Computed change in volume per atom and distance to the site's neighbours of selected point defects in crystals that contain iron

The table lists the change in volume per atom and distance to the site's neighbours of 11 point defects in crystals that contain iron, calculated with SevenNet-l3i5 in SevenNet.

\begin{tabular}{lrrrr}
\hline
crystal & crystal structure & defect & change in volume (\%) & mean distance to neighbours (Å) \\
\hline
Fe2B & I4/mcm & S-doped, cell of 24 atoms & 1.899 & 2.21 \\
NaFeAs & P4/nmm & Hf-doped, cell of 24 atoms & 1.542 & 2.79 \\
FeNi4Ir2Ge & Pmmm & 25\% Cu, −0.5\% biaxial strain in the (100) plane & 0.718 & 2.60 \\
FePt2MoSn2 & R3m & Au-doped, cell of 24 atoms & 0.533 & 2.70 \\
Fe2PdPt & Cmmm & 12.5\% Au & 0.353 & 2.77 \\
FeNi & P4/mmm & Mn-doped, cell of 32 atoms & -0.014 & 2.51 \\
GaFe & CsCl type & Li-doped, cell of 32 atoms & -0.057 & 2.55 \\
FeCoPt2 & P4/mmm & Mn-doped, cell of 32 atoms & -0.598 & 2.72 \\
RbFe2As2 & I4/mmm & K-doped, cell of 25 atoms & -0.728 & 3.79 \\
LuFe2 & cubic Laves & 12.5\% Sc & -0.873 & 2.97 \\
Hf2FeNiO6 & R3 & 25\% Ga & -3.193 & 2.08 \\
\hline
\end{tabular}

Among the entries, the largest distance to the site's neighbours belongs to K-doped RbFe2As2, at 3.79 Å, and the smallest to Hf2FeNiO6 with 25% Ga, at 2.08 Å. The table reveals no consistent connection between change in volume per atom and distance to the site's neighbours. For the 3 crystals that contain nickel, the distance to the site's neighbours averages 2.40 Å. The other crystals average 2.81 Å.